Calculated volumes per atom of crystals that contain yttrium

Calculated values of the volumes per atom follow for 9 crystals that contain yttrium. The method is PET-OMat-S, and the program is UPET 0.3.1. The mean atomic mass comes from the formula alone, not from the calculations.

```
crystal    structure  volume per atom (Å³)  mean atomic mass (u)
YPO4          P6_222                14.485                    31
YAl2N3        P2_1/m                10.926                    31
YSc3InN5        I4mm                12.541                    41
LaYTi2O6      P4/mmm                12.114                    42
YAlNi          P-62m                18.155                    58
LuYNi2Sb2      P-4m2                20.906                   104
Y2GeTe4        I-4m2                32.805                   109
LuYMgOs        F-43m                21.500                   120
YCo2Pb2       I4/mmm                21.337                   124
```

A larger volume per atom generally goes with a higher mean atomic mass. Compare YPO4 with LaYTi2O6: the volume per atom is 14.485 Å³ and 12.114 Å³, so YPO4 has the larger volume per atom. The mean atomic mass of YPO4 (31 u) is nevertheless lower than that of LaYTi2O6 (42 u). The same deviation also occurs for Y2GeTe4 and YCo2Pb2. With 32.805 Å³, Y2GeTe4 has the larger volume per atom of the two (YCo2Pb2: 21.337 Å³), yet its mean atomic mass of 109 u is lower than the 124 u of YCo2Pb2. Highest value of volume per atom: Y2GeTe4, 32.805 Å³. Lowest value: YAl2N3, 10.926 Å³.